Listed are 18 point defects in crystals that contain aluminium with their maximum shift of a host atom and outward shift of the neighbours, each calculated with MACE-MPA-0 in MACE.

| crystal | crystal structure | defect | max. shift of a host atom (Å) | mean outward shift of neighbours (Å) |
|---|---|---|---|---|
| NbAl10Mo | R-3 | Mo-on-Nb antisite, cell of 48 atoms | 0.024 | -0.021 |
| Al5Ag3 | Amm2 | Al-on-Ag antisite (next to 4 Ag and 8 Al), cell of 32 atoms | 0.043 | -0.011 |
| Ti2NbAl5 | Pmm2 | Nb-on-Al antisite (site 2 of 5), −3% biaxial strain in the (100) plane, cell of 32 atoms | 0.068 | -0.003 |
| Ti4Al2WC3 | R3m | Ti vacancy (site 3 of 4), cell of 39 atoms | 0.071 | 0.071 |
| AlGa2InO6 | Cm | Al-on-Ga antisite (site 2 of 2), cell of 30 atoms | 0.076 | -0.069 |
| ScAl2GaO6 | R3 | Sc-on-Ga antisite, cell of 40 atoms | 0.084 | 0.062 |
| ScAlN2 | R-3m | Al-on-Sc antisite, cell of 28 atoms | 0.086 | -0.084 |
| Al7Cu | R-3m | Al-on-Cu antisite, cell of 32 atoms | 0.100 | 0.045 |
| Al2CS | R-3m | C vacancy, cell of 27 atoms | 0.150 | 0.141 |
| ScAlInN3 | P3m1 | Al-on-In antisite, cell of 24 atoms | 0.151 | -0.095 |
| Al4C3 | R-3m | Al vacancy (site 1 of 2), cell of 27 atoms | 0.161 | 0.052 |
| Al2GaIn3N6 | Cm | Ga-on-In antisite (site 1 of 3), cell of 36 atoms | 0.169 | -0.154 |
| GaAlSb2 | P-4m2 | Sb-on-Al antisite, cell of 32 atoms | 0.204 | 0.201 |
| AlInO3 | P6_3/mmc | In-on-Al antisite, cell of 30 atoms | 0.218 | 0.202 |
| GaAlN2 | Cm | Al vacancy (site 1 of 2), −3.6% biaxial strain in the (100) plane, cell of 31 atoms | 0.219 | 0.148 |
| AlIn3O6 | R3 | Al-on-In antisite (site 2 of 3), cell of 40 atoms | 0.247 | -0.179 |
| AlIn2As3 | P3m1 | In vacancy (site 2 of 2), cell of 23 atoms | 0.395 | -0.342 |
| Al3Sb2As | Imm2 | Sb vacancy, cell of 29 atoms | 0.725 | -0.600 |

The values of maximum shift of a host atom and outward shift of the neighbours in the table appear unrelated. No crystal in the table exceeds the outward shift of the neighbours of the In-on-Al antisite in AlInO3 (0.202 Å), and none falls below that of the Sb vacancy in Al3Sb2As (-0.600 Å).